Density of states near the Fermi level and lattice parameter a of crystals of space group I4/mmm that contain silicon

Calculations with LDA, performed in Quantum ESPRESSO, provide the density of states near the Fermi level and lattice parameter a of the 13 crystals of space group I4/mmm that contain silicon tabulated below. Unlike the other columns, the mean atomic mass is derived from the formula alone and not from the calculations.

| crystal | DOS within 0.2 eV of the Fermi level (states/eV per atom) | mean atomic mass (u) | a (Å) |
|---|---|---|---|
| SrPd2Si2 | 0.559 | 71.3 | 4.23 |
| MoSi2 | 0.084 | 50.7 | 3.17 |
| LaRh2Si2 | 0.513 | 80.2 | 4.06 |
| ZrPd2Si2 | 0.533 | 72.0 | 3.88 |
| TiSi2 | 0.763 | 34.7 | 3.14 |
| LaIr2Si2 | 0.389 | 115.9 | 4.08 |
| YCo2Si2 | 0.537 | 52.6 | 3.80 |
| SrAg2Si2 | 0.286 | 71.9 | 4.29 |
| SrAu2Si2 | 0.304 | 107.5 | 4.35 |
| HfPd2Si2 | 0.485 | 89.5 | 3.86 |
| NbSi2 | 0.314 | 49.7 | 3.24 |
| LaCo2Si2 | 0.721 | 62.6 | 3.89 |
| HfCo2Si2 | 0.485 | 70.5 | 3.66 |

In general, the lattice parameter a is larger where the mean atomic mass is higher. The trend does not hold for all pairs. The mean atomic mass of HfPd2Si2 is higher than that of SrPd2Si2 (89.5 u against 71.3 u), but its lattice parameter a is smaller (3.86 Å against 4.23 Å). The crystals SrAu2Si2 and TiSi2 mark the two ends of the range in lattice parameter a, with 4.35 Å and 3.14 Å, respectively.